The table lists the maximum atomic spin moment and electron affinity of 8 films with (11-20) faces, all calculated with PBEsol in GPAW 26.7.0.

| crystal | crystal structure | film | max. spin moment of an atom (μB) | electron affinity (eV) |
|---|---|---|---|---|
| Mn2SeS(11-20) | P3m1 | 4.0 Å | 4.24 | 4.50 |
| MnZnSe2(11-20) | P3m1 | 8.1 Å | 4.20 | 4.49 |
| MnCdTeSe(11-20) | R3m | 8.7 Å | 4.20 | 4.45 |
| CrCdTeS(11-20) | P3m1 | 7.6 Å | 2.82 | 4.44 |
| LiCrPBr(11-20) | P3m1 | 5.3 Å | 2.99 | 4.40 |
| MnHgTeSe(11-20) | P3m1 | 4.4 Å | 4.15 | 4.32 |
| CsNiCl3(11-20) | P6_3/mmc | 7.1 Å | 1.44 | 4.30 |
| MnZnTe2(11-20) | R3m | 4.3 Å | 4.17 | 4.24 |

In most pairs of crystals, the one with the larger maximum atomic spin moment also has the larger electron affinity. Compare MnZnTe2(11-20) and CrCdTeS(11-20): the maximum atomic spin moment is 4.17 μB for MnZnTe2(11-20) and 2.82 μB for CrCdTeS(11-20), while the electron affinity is 4.24 eV and 4.44 eV. Against the tendency, the electron affinity of MnZnTe2(11-20) is smaller. No crystal in the table exceeds the maximum atomic spin moment of Mn2SeS(11-20), and none falls below that of CsNiCl3(11-20).